For 9 crystals that contain sulfur, the table gives the minimum direct gaps as calculated with GLLB-SC in GPAW. Before these calculations, the structures had been relaxed with another method, PBEsol. Mean atomic masses come straight from the formula, not from the calculations.

| crystal | minimum direct gap (eV) | mean atomic mass (u) |
|---|---|---|
| Pb2SeS (P4/nmm) | 0.799 | 131.36 |
| CdPb4SeS4 (Cm) | 1.623 | 114.84 |
| Pt4TeS7 (R3m) | 1.397 | 94.36 |
| Rb2SI3Br3 (R3m) | 1.704 | 91.49 |
| RuAsS (P2_1/c) | 1.823 | 69.35 |
| Ga2HgS4 (I-4) | 2.978 | 66.90 |
| BaSeS3 (P2_1/m) | 2.103 | 62.50 |
| LiNbS3 (R-3) | 1.926 | 39.21 |
| K2S (P6_3/mmc) | 5.515 | 36.75 |

In most cases, a crystal with a larger minimum direct gap has a lower mean atomic mass. Ga2HgS4 goes against this tendency. Its minimum direct gap is larger than that of LiNbS3 (2.978 eV against 1.926 eV), yet its mean atomic mass, 66.90 u, is higher than the 39.21 u of LiNbS3.